Computed density, volume per atom and band gap of crystals of four elements

I computed density, volume per atom and band gap for 9 crystals of four elements with vdW-DF3-opt1, using Quantum ESPRESSO. The results are in the table. I took the mean atomic mass from the formula, not from the calculations.

```
crystal            density (g/cm³)  volume per atom (Å³)  mean atomic mass (u)  band gap (eV)
H5C5N3O (P-1)                  1.6                   9.0                   8.8            2.1
LiAgB2O4 (I-4)                 4.9                   8.5                  25.1            2.6
CoNiPd2Si4 (Pm)                6.9                  13.3                  55.4            0.0
InCd2CuS4 (I-42m)              4.8                  22.9                  66.4            0.2
GaInAsN (Pmc2_1)               6.1                  18.7                  68.4            0.0
Zr2TeSeS2 (P2/m)               5.0                  24.9                  75.5            0.0
ScGeBiTe4 (I-4m2)              6.4                  31.1                 119.6            0.0
BiSbTeSe2 (Cm)                 7.0                  29.2                 123.3            0.2
HfMnIrGe (F-43m)              14.2                  14.5                 124.6            0.0
```

Crystals with a higher density mostly have a higher mean atomic mass too. CoNiPd2Si4 and Zr2TeSeS2 go against this. CoNiPd2Si4 has the higher density (6.9 g/cm³ against 5.0 g/cm³), yet its mean atomic mass is lower: 55.4 u against 75.5 u. For Zr2TeSeS2 the volume per atom is 24.9 Å³, for CoNiPd2Si4 only 13.3 Å³. This outweighs the heavier atoms of Zr2TeSeS2, so Zr2TeSeS2 ends up less dense, as density is mean atomic mass over volume per atom. Compare CoNiPd2Si4 and BiSbTeSe2: density 6.9 g/cm³ and 7.0 g/cm³, nearly equal. Mean atomic mass 55.4 u and 123.3 u, clearly apart. HfMnIrGe has the highest density in the table, 14.2 g/cm³. H5C5N3O has the lowest, 1.6 g/cm³.